Maximum atomic spin moment and defect formation energy across a set of point defects in crystals that contain zirconium

The table below lists the maximum atomic spin moment and defect formation energy of 6 point defects in crystals that contain zirconium, which I calculated with PBEsol in Quantum ESPRESSO.

| crystal | crystal structure | defect | max. spin moment of an atom (μB) | defect formation energy (eV) |
|---|---|---|---|---|
| ZrTiO4 | Pnc2 | Ti vacancy, cell of 23 atoms | 0.54 | 15.774 |
| ZrHf3O8 | P-42m | Hf vacancy (site 2 of 2), cell of 23 atoms | 0.60 | 16.766 |
| ZrHfSi2O8 | I-4 | Si vacancy (site 2 of 2), cell of 23 atoms | 0.65 | 14.252 |
| ZrTi3O8 | C222 | Ti vacancy (site 2 of 2), cell of 35 atoms | 0.77 | 15.628 |
| ZrV | CsCl type | Zr-on-V antisite, cell of 32 atoms | 1.77 | 0.595 |
| ZrFe2 | cubic Laves | Fe-on-Zr antisite, cell of 24 atoms | 2.80 | 0.164 |

The defect formation energy ranged from 0.164 eV for the Fe-on-Zr antisite in ZrFe2 up to 16.766 eV for the Hf vacancy in ZrHf3O8. Crystals with a larger maximum atomic spin moment mostly had a lower defect formation energy. This did not hold for the Hf vacancy in ZrHf3O8 compared with the Ti vacancy in ZrTiO4. With a larger maximum atomic spin moment of 0.60 μB against 0.54 μB, the Hf vacancy in ZrHf3O8 still had a higher defect formation energy, 16.766 eV against 15.774 eV.

The energies refer to neutral defects, with the pure elements as the source and sink of atoms.